Calculations with Quantum ESPRESSO at the PBEsol level yielded the maximum atomic spin moment, change in volume per atom and distance to the site's neighbours reported below for 9 point defects in crystals that contain palladium.

| crystal | crystal structure | defect | max. spin moment of an atom (μB) | change in volume (%) | mean distance to neighbours (Å) |
|---|---|---|---|---|---|
| Co5Pd | P4/mmm | 5% Cu | 1.83 | 0.4 | 2.4961 |
| TiZnPd2 | P4/mmm | 12.5% Mn | 3.83 | -0.5 | 2.7247 |
| Co2Pd | Immm | 25% Ni | 1.93 | 0.0 | 2.5637 |
| MnPd | CsCl type | Cu-doped, cell of 32 atoms | 3.75 | -0.5 | 2.5945 |
| Na2PdC2 | P-3m1 | 8.33% B, −1.2% biaxial strain in the (0001) plane | 0.20 | 0.6 | 1.3988 |
| K2PdBr4 | P4/mmm | 25% Cu | 0.42 | -0.3 | 2.4091 |
| FeCoNiPd | Pmmm | 25% Au | 2.91 | 3.8 | 2.6500 |
| LiPd2Ge | Heusler | Co-doped, cell of 32 atoms | 1.08 | -1.1 | 2.5128 |
| PdF4 | I4_1md | Co-doped, cell of 30 atoms | 0.62 | -2.5 | 1.8178 |

The maximum atomic spin moment is largest for TiZnPd2 with 12.5% Mn (3.83 μB) and smallest for Na2PdC2 with 8.33% B (0.20 μB). Across the table, the maximum atomic spin moment generally follows the distance to the site's neighbours: where the distance to the site's neighbours is larger, the maximum atomic spin moment is usually larger too.

Not all pairs follow the trend. For K2PdBr4 with 25% Cu, the distance to the site's neighbours is larger than for Co-doped PdF4 (2.4091 Å against 1.8178 Å), while the maximum atomic spin moment of K2PdBr4 with 25% Cu (0.42 μB) is smaller than that of Co-doped PdF4 (0.62 μB). While the distance to the site's neighbours hardly differs between Co2Pd with 25% Ni (2.5637 Å) and Cu-doped MnPd (2.5945 Å), the maximum atomic spin moment does, being 1.93 μB for the former and 3.75 μB for the latter.